## Computed mean nearest-neighbour distance and surface energy, films with (001) faces

Entries: 12 films with (001) faces. Columns: mean nearest-neighbour distance and surface energy, as calculated with MACE-MPA-0 in MACE.

\begin{tabular}{lrrrr}
\hline
crystal & crystal structure & film & mean nearest-neighbour distance (Å) & surface energy (J/m²) \\
\hline
TlCl(001) & rock salt & 12.7 Å & 2.980 & 0.1 \\
Mg2Ag5(001) & C2/m & 19.8 Å & 2.882 & 0.9 \\
GaAu(001) & Pnma & 16.1 Å & 2.652 & 0.6 \\
Al4Cu(001) & C2/m & 5.9 Å & 2.590 & 0.8 \\
W2MoSi6(001) & Fmmm & 20.4 Å & 2.568 & 1.9 \\
NbW2Si6(001) & C2/m & 9.0 Å & 2.538 & 2.5 \\
SrCuO2(001) & Cmcm & 8.0 Å & 2.044 & 0.8 \\
LaSbO4(001) & Pbcn & 7.7 Å & 2.031 & 1.1 \\
HfO2(001) & P2\_1/c & 7.8 Å & 1.995 & 1.1 \\
NiB(001) & Cmcm & 7.5 Å & 1.951 & 2.8 \\
RhRuO4(001) & P2\_1/c & 10.3 Å & 1.934 & 1.3 \\
SiO2(001) & P4\_2/mnm & 4.0 Å & 1.672 & 2.7 \\
\hline
\end{tabular}

The mean nearest-neighbour distance tends to fall as the surface energy rises, with some exceptions. NbW2Si6(001) and HfO2(001) run against this: NbW2Si6(001) has the higher surface energy (2.5 J/m² against 1.1 J/m²), yet its mean nearest-neighbour distance is larger, 2.538 Å against 1.995 Å. TlCl(001) has the largest mean nearest-neighbour distance (2.980 Å), SiO2(001) the smallest (1.672 Å).